The table lists the minimum direct gap, mean nearest-neighbour distance and electron affinity of 12 films with (11-20) faces, calculated with PBEsol in the unnamed plane-wave code.

| crystal | crystal structure | film | minimum direct gap (eV) | mean nearest-neighbour distance (Å) | electron affinity (eV) |
|---|---|---|---|---|---|
| CdHg4S5(11-20) | R3m | 8.3 Å | 0.85 | 2.4702 | 4.8 |
| AlB2AsP2(11-20) | P3m1 | 6.7 Å | 0.52 | 2.0314 | 4.8 |
| Ga2In3As5(11-20) | R3m | 6.3 Å | 0.65 | 2.5173 | 4.6 |
| In5Sb2P3(11-20) | R3m | 6.5 Å | 0.50 | 2.6184 | 4.6 |
| ZnHgSeS(11-20) | R3m | 8.1 Å | 1.20 | 2.3618 | 4.5 |
| AlAgS2(11-20) | P3m1 | 12.2 Å | 1.49 | 2.3365 | 4.3 |
| GaAs(11-20) | wurtzite | 12.0 Å | 1.19 | 2.4280 | 3.9 |
| Cd2TeSe(11-20) | P3m1 | 6.7 Å | 1.72 | 2.6346 | 3.9 |
| Zn2Cd2TeS3(11-20) | P3m1 | 6.1 Å | 1.85 | 2.3759 | 3.8 |
| MgCdTe2(11-20) | P3m1 | 11.4 Å | 1.92 | 2.7577 | 3.7 |
| Zn5Te3S2(11-20) | R3m | 8.2 Å | 1.84 | 2.4013 | 3.6 |
| ZnS(11-20) | P6_3mc | 5.7 Å | 2.69 | 2.2620 | 3.5 |

Crystals that contain tellurium, 4 in number, have a mean electron affinity of 3.8 eV, while the rest average 4.4 eV. A larger electron affinity mostly goes with a smaller minimum direct gap in this table. CdHg4S5(11-20) and In5Sb2P3(11-20) are one exception to this tendency: CdHg4S5(11-20) has the larger electron affinity (4.8 eV against 4.6 eV), yet its minimum direct gap is larger (0.85 eV against 0.50 eV).